The density, band gap, formation energy and mean nearest-neighbour distance of 6 crystals of space group F-43m that contain selenium were calculated with PBE by means of VASP. The values are reported in the table below.

| crystal | density (g/cm³) | band gap (eV) | formation energy (eV/atom) | mean nearest-neighbour distance (Å) |
|---|---|---|---|---|
| YFeNi4Se8 | 5.77 | 0.000 | −0.37 | 2.47 |
| BaSrCrBiSe6 | 5.46 | 0.000 | −0.76 | 2.75 |
| AlCo4CuSe8 | 6.11 | 0.255 | −0.38 | 2.40 |
| CaSeO4 | 2.89 | 2.634 | −1.20 | 1.90 |
| SrSeO4 | 3.51 | 2.933 | −1.38 | 1.91 |
| BaSeO4 | 4.05 | 3.314 | −1.50 | 1.93 |

- In the series CaSeO4 2.634 eV, SrSeO4 2.933 eV, BaSeO4 3.314 eV, in which a single element is replaced by the next one down its group, the band gap rises at each step.
- The band gap tends to be smaller where the formation energy is higher.
- Comparison of AlCo4CuSe8 with BaSrCrBiSe6 shows a departure from this pattern. The formation energy of AlCo4CuSe8 is higher (−0.38 eV/atom compared with −0.76 eV/atom), whereas its band gap is larger (0.255 eV compared with 0.000 eV).
- A mean band gap of 2.960 eV is obtained for the 3 crystals that contain oxygen, as compared with 0.085 eV for the others.